Computed lattice parameter c, lattice parameter b and mean nearest-neighbour distance for crystals of space group Cm that contain fluorine

Below are 6 crystals of space group Cm that contain fluorine. Their lattice parameter c, lattice parameter b and mean nearest-neighbour distance were calculated with PBE. The program was GPAW.

| crystal | c (Å) | b (Å) | mean nearest-neighbour distance (Å) |
|---|---|---|---|
| KMg2ScF8 | 5.5996 | 3.83 | 2.025 |
| KScZn2F8 | 5.6490 | 3.86 | 2.035 |
| KScCd2F8 | 6.5485 | 4.12 | 2.100 |
| KScHg2F8 | 6.9234 | 4.09 | 2.128 |
| Mn2PF | 7.0025 | 3.32 | 2.157 |
| Al4As3F3 | 7.0231 | 3.97 | 2.079 |

No crystal in the table has a lattice parameter c above that of Al4As3F3, which is 7.0231 Å. No crystal has one below that of KMg2ScF8, which is 5.5996 Å. As a rule, a larger lattice parameter c goes with a larger mean nearest-neighbour distance in this table. The tendency does not hold for Al4As3F3 and KScHg2F8. The lattice parameter c of Al4As3F3 is 7.0231 Å, that of KScHg2F8 is 6.9234 Å. The mean nearest-neighbour distance of Al4As3F3 is 2.079 Å, that of KScHg2F8 is 2.128 Å, so it is smaller for Al4As3F3. The lattice parameter c rises steadily in the series KScZn2F8 5.6490 Å, KScCd2F8 6.5485 Å, KScHg2F8 6.9234 Å. Here one element is replaced by heavier members of its group.